Calculated values (PBEsol, VASP) of the mean nearest-neighbour distance and maximum zone-centre phonon frequency without LO shift are listed for 8 crystals that contain nitrogen.

| crystal | structure | mean nearest-neighbour distance (Å) | max. phonon at Γ, no LO shift (cm⁻¹) |
|---|---|---|---|
| YSc3InN5 | I4mm | 2.24 | 642.5 |
| BN | wurtzite | 1.56 | 1116.5 |
| Sc3InN4 | R-3m | 2.25 | 633.5 |
| ScAlGaInN4 | P2/m | 2.13 | 637.2 |
| PbSbNO2 | P4/mmm | 2.19 | 763.8 |
| YSc2GaN4 | Pmmm | 2.20 | 608.3 |
| AlB3N4 | P3m1 | 1.58 | 1204.1 |
| CaN2 | I4/mmm | 1.61 | 1568.8 |

The mean nearest-neighbour distance is largest for Sc3InN4 (2.25 Å) and smallest for BN (1.56 Å). The mean nearest-neighbour distance tends to be smaller where the maximum zone-centre phonon frequency without LO shift is higher. This does not hold for CaN2 and BN. The maximum zone-centre phonon frequency without LO shift of CaN2, 1568.8 cm⁻¹, exceeds the 1116.5 cm⁻¹ of BN, but the mean nearest-neighbour distance of CaN2 is larger: 1.61 Å against 1.56 Å. Some of these crystals exist only on paper, and calculations of this kind do not show which of them can be made.